Each of the 6 crystals of space group Pm that contain nitrogen in the table was calculated with PET-OMAD-S in UPET, and the columns give the resulting density, formation energy and minimum optical phonon frequency.

```
crystal    density (g/cm³)  formation energy (eV/atom)  min. optical phonon at Γ (cm⁻¹)
ZnAl2SnN4            5.123                     -0.7178                            106.8
ZnGa2SnN4            6.355                     -0.3005                             99.5
AlGaIn6N8            6.488                     -0.2077                             62.6
ZnIn2SnN4            6.714                     -0.0121                             78.4
GaInSbN              6.113                      0.0713                             40.8
GaIn3SbN3            6.369                      0.1566                             61.7
```

Most crystals with a higher minimum optical phonon frequency show a lower formation energy, although the pattern is not strict. Compare ZnIn2SnN4 and AlGaIn6N8: the minimum optical phonon frequency is 78.4 cm⁻¹ for ZnIn2SnN4 and 62.6 cm⁻¹ for AlGaIn6N8, yet the formation energy of ZnIn2SnN4, -0.0121 eV/atom, is higher than that of AlGaIn6N8, -0.2077 eV/atom. Of all entries, ZnAl2SnN4 has the highest minimum optical phonon frequency, 106.8 cm⁻¹, and GaInSbN the lowest, 40.8 cm⁻¹.